Crystals that contain platinum and their density, density of states near the Fermi level, mean nearest-neighbour distance and formation energy

For 15 crystals that contain platinum, the density, density of states near the Fermi level, mean nearest-neighbour distance and formation energy were calculated with BEEF-vdW using VASP 6.6.1 and are given below.

```
crystal,structure,density (g/cm³),DOS within 0.2 eV of the Fermi level (states/eV per atom),mean nearest-neighbour distance (Å),formation energy (eV/atom)
Ni2Pt,CdI2 type,13.3,1.6,2.536,0.0006
PtIrMo6,Pm-3,12.7,1.3,2.568,-0.0738
PtRhMo6,Pm-3,11.6,1.3,2.562,-0.0299
Fe2PdPt5,I4/mmm,16.3,1.1,2.778,-0.1791
Nb2PtW,Amm2,13.8,1.1,2.771,-0.1656
Fe2NiPt5,I4/mmm,16.2,1.0,2.737,-0.1867
AgPtMo6,Pm-3,11.4,1.0,2.578,0.1720
PtRu2W,Amm2,16.1,0.8,2.661,-0.0576
MnFe2Pt5,I4/mmm,15.8,0.8,2.759,-0.2314
VPt2,Immm,16.4,0.8,2.710,-0.5076
CuPtMo2,Pmm2,12.6,0.6,2.692,-0.0302
PdPtSi2,Pmc2_1,9.7,0.3,2.459,-0.5163
NiPtSi2,Pmn2_1,9.2,0.3,2.372,-0.5077
CoPtSi2,Pmc2_1,9.5,0.3,2.312,-0.5677
NiPtGe,P4/nmm,12.8,0.2,2.430,-0.3630
```

Among the crystals listed, Fe2PdPt5 has the largest mean nearest-neighbour distance, at 2.778 Å, and CoPtSi2 the smallest, at 2.312 Å. As a rule, crystals whose mean nearest-neighbour distance is larger also have a higher density. An exception is formed by AgPtMo6 and NiPtGe: AgPtMo6 has the larger mean nearest-neighbour distance (2.578 Å against 2.430 Å), yet its density is lower (11.4 g/cm³ against 12.8 g/cm³). A similar exception is presented by Nb2PtW in comparison with VPt2. Although a larger mean nearest-neighbour distance is computed for Nb2PtW (2.771 Å, against 2.710 Å for VPt2), a density of 13.8 g/cm³ is obtained, which is lower than the value of 16.4 g/cm³ for VPt2. VPt2 and CuPtMo2 have nearly the same mean nearest-neighbour distance (2.710 Å and 2.692 Å), but clearly different values of density (16.4 g/cm³ and 12.6 g/cm³).